Molybdenum vacancies compared by outward shift of the neighbours and defect formation energy

This table covers 19 molybdenum vacancies. The outward shift of the neighbours and defect formation energy shown for each were calculated with PET-OMat-S+D3(BJ), with UPET as the code.

| crystal | crystal structure | defect | mean outward shift of neighbours (Å) | defect formation energy (eV) |
|---|---|---|---|---|
| Mo4Se7S | P3m1 | Mo vacancy (site 1 of 4), cell of 35 atoms | −0.02 | 5.213 |
| WMo3Se6S2 | Cm | Mo vacancy (site 1 of 3), cell of 23 atoms | −0.03 | 5.306 |
| WMo3Se8 | P-6m2 | Mo vacancy (site 2 of 2), cell of 35 atoms | −0.06 | 4.782 |
| Mo2TeS3 | P3m1 | Mo vacancy (next to 3 S and 3 Te), cell of 23 atoms | −0.05 | 3.799 |
| WMoS4 | R3m | Mo vacancy, cell of 23 atoms | −0.03 | 6.603 |
| Mo4TeSe4S3 | Pm | Mo vacancy (next to 3 S, 2 Se and 1 Te), cell of 23 atoms | −0.03 | 4.903 |
| Mo2TeSeS2 | P3m1 | Mo vacancy (next to 6 S), cell of 23 atoms | 0.01 | 6.194 |
| Mo4SeS7 | Pm | Mo vacancy (site 2 of 4), cell of 23 atoms | −0.04 | 5.924 |
| WMo3S8 | Pmm2 | Mo vacancy (site 1 of 3), cell of 23 atoms | −0.03 | 6.674 |
| WMoSe2S2 | P3m1 | Mo vacancy (next to 6 Se), cell of 35 atoms | −0.08 | 4.673 |
| WMo3Se2S6 | P3m1 | Mo vacancy (site 3 of 3), cell of 35 atoms | −0.05 | 5.369 |
| W2Mo2SeS7 | P3m1 | Mo vacancy (site 1 of 2), cell of 35 atoms | 0.00 | 6.375 |
| WMoSe4 | P-6m2 | Mo vacancy, +0.75% biaxial strain in the (0001) plane, cell of 23 atoms | −0.05 | 4.927 |
| W3MoS8 | P-6m2 | Mo vacancy, cell of 47 atoms | −0.03 | 6.644 |
| WMoTe2Se2 | P3m1 | Mo vacancy, cell of 23 atoms | −0.04 | 3.583 |
| Mo4Te3S5 | P3m1 | Mo vacancy (site 1 of 4), cell of 35 atoms | −0.05 | 3.770 |
| WMoSe3S | P3m1 | Mo vacancy, −2% biaxial strain in the (0001) plane, cell of 23 atoms | −0.06 | 4.667 |
| Mo2TeSe3 | P-3m1 | Mo vacancy (next to 6 Se), cell of 35 atoms | −0.04 | 4.775 |
| Mo2SeS3 | P3m1 | Mo vacancy (next to 6 S), cell of 23 atoms | −0.02 | 6.593 |

There is a tendency for a larger outward shift of the neighbours to come with a higher defect formation energy, with some exceptions. The trend does not hold for the Mo vacancy in WMoTe2Se2 and the Mo vacancy in WMo3Se8. The outward shift of the neighbours is −0.04 Å for the Mo vacancy in WMoTe2Se2 and −0.06 Å for the Mo vacancy in WMo3Se8, while the defect formation energy is 3.583 eV for the Mo vacancy in WMoTe2Se2, which is lower than the 4.782 eV of the Mo vacancy in WMo3Se8. The defect formation energy is highest for the Mo vacancy in WMo3S8 (6.674 eV) and lowest for the Mo vacancy in WMoTe2Se2 (3.583 eV). If we take only the 6 crystals that contain tellurium, the mean defect formation energy is 4.504 eV. For the rest it is 5.673 eV.

All defects here are neutral. Their energies assume atoms are exchanged with the pure elements.